The table gives the elastic constant C13, Debye temperature and maximum zone-centre phonon frequency without LO shift of 11 crystals that contain sulfur, all of which I computed at the PET-MAD-S 1.6 level using UPET 0.3.1.

```
crystal      structure  C13 (GPa)  elastic Debye temperature (K)  max. phonon at Γ, no LO shift (cm⁻¹)
Cd2HgTe2S         P3m1       29.9                            156                                   242
Zn6Te5S          P-4m2       39.8                            240                                   271
Ag3SCl              R3       33.9                            140                                   281
CaMgS2          P4/mmm       30.6                            508                                   324
CuSbS2            P3m1       51.5                            268                                   326
Hf3PtS8           R-3m       21.5                            248                                   342
Ga2CuPS2         I-4m2       60.2                            368                                   372
Mg2Zn4Se3S3       P3m1       36.0                            300                                   389
Ba2Li2CS         P-6m2       24.7                            272                                   420
Ga2CS             R-3m       70.8                            531                                   479
BeAg2GeS4          I-4       53.2                            276                                   519
```

Crystals with a higher maximum zone-centre phonon frequency without LO shift tend to have a higher Debye temperature as well. Compare Ba2Li2CS and CaMgS2. The maximum zone-centre phonon frequency without LO shift of Ba2Li2CS is higher (420 cm⁻¹ against 324 cm⁻¹), but its Debye temperature is lower (272 K against 508 K), contrary to the tendency.